Lattice parameter a and minimum direct gap calculated for crystals with the rock-salt structure

Listed below are 19 crystals with the rock-salt structure together with their lattice parameter a and minimum direct gap. These quantities were computed at the rSCAN level, and GPAW 26.7.0 was used for all calculations.

| crystal | a (Å) | minimum direct gap (eV) |
|---|---|---|
| TlBr | 6.667 | 2.39 |
| RbBr | 6.916 | 4.83 |
| ZnO | 4.264 | 3.05 |
| BaO | 5.563 | 2.36 |
| CsH | 6.363 | 2.60 |
| LiH | 4.004 | 3.52 |
| PbTe | 6.533 | 1.02 |
| TlCl | 6.408 | 2.58 |
| AlN | 4.039 | 6.48 |
| CsCl | 6.998 | 5.46 |
| LiI | 6.033 | 5.03 |
| RbF | 5.620 | 6.46 |
| LiBr | 5.487 | 5.80 |
| GeTe | 5.968 | 0.18 |
| KI | 7.086 | 4.50 |
| InN | 4.649 | 1.32 |
| KBr | 6.579 | 5.04 |
| NaF | 4.597 | 7.21 |
| KH | 5.606 | 3.82 |

The minimum direct gap ranges from 0.18 eV for GeTe to 7.21 eV for NaF. For the crystals in the table, the lattice parameter a gives no clear indication of the minimum direct gap. For LiI and GeTe, the lattice parameter a is practically identical, at 6.033 Å and 5.968 Å, whereas the minimum direct gap differs markedly, at 5.03 eV and 0.18 eV.